## Band gaps in a set of crystals that contain rubidium

The band gaps tabulated here were calculated for 8 crystals that contain rubidium. The calculations used HSEsol and were run in VASP. Each structure had already been relaxed with PBE, and these calculations were performed on the resulting geometries. The column for mean atomic mass follows from each formula alone and is independent of the calculations.

```
crystal       structure  mean atomic mass (u)  band gap (eV)
Rb2TiF6           P-3m1                    37            6.9
CsRbHf2Cu2N4      I-42m                    76            1.2
CsRbAu2         Heusler                   153            0.9
Rb3BrO            Pm-3m                    70            1.5
Rb2SeBr6         I4/mmm                    81            2.6
CsRbNa4B2O6        Pmm2                    31            4.6
RbNa2BO3           Pmmn                    27            4.5
RbKLa2Te4          C2/m                   114            2.3
```

The band gap ranges from 0.9 eV for CsRbAu2 up to 6.9 eV for Rb2TiF6. The band gap and the mean atomic mass broadly move in opposite directions: entries whose band gap is larger mostly have a mean atomic mass that is lower. Rb2TiF6 and RbNa2BO3 illustrate an exception: the band gap of Rb2TiF6 (6.9 eV) is larger than that of RbNa2BO3 (4.5 eV), but the mean atomic mass of Rb2TiF6 (37 u) is higher than that of RbNa2BO3 (27 u). The comparison of Rb2SeBr6 with Rb3BrO gives a further counter-example. The band gap of Rb2SeBr6 is larger (2.6 eV versus 1.5 eV), yet its mean atomic mass is higher, at 81 u as opposed to 70 u.